Calculated elastic constant C33 and density of states near the Fermi level of crystals of space group P4/mmm

For this exercise we took 8 crystals of space group P4/mmm and calculated their elastic constant C33 and density of states near the Fermi level with r2SCAN, using the unnamed plane-wave code. The results are in the table.

| crystal | C33 (GPa) | DOS within 0.2 eV of the Fermi level (states/eV per atom) |
|---|---|---|
| Al2PtRh | 335.13 | 0.4 |
| Al3Ag | 174.32 | 0.3 |
| TiAlN2 | 457.18 | 0.2 |
| AgIr2W | 307.16 | 0.7 |
| TaAl5CuW | 311.96 | 0.4 |
| Ta2IrW | 442.76 | 0.6 |
| HfZn2Ga | 193.24 | 0.3 |
| ZnSnPF | 207.41 | 0.4 |

In this set of crystals, the density of states near the Fermi level told us little about the elastic constant C33. We saw no clear pattern between them. The elastic constant C33 was highest for TiAlN2 at 457.18 GPa and lowest for Al3Ag at 174.32 GPa.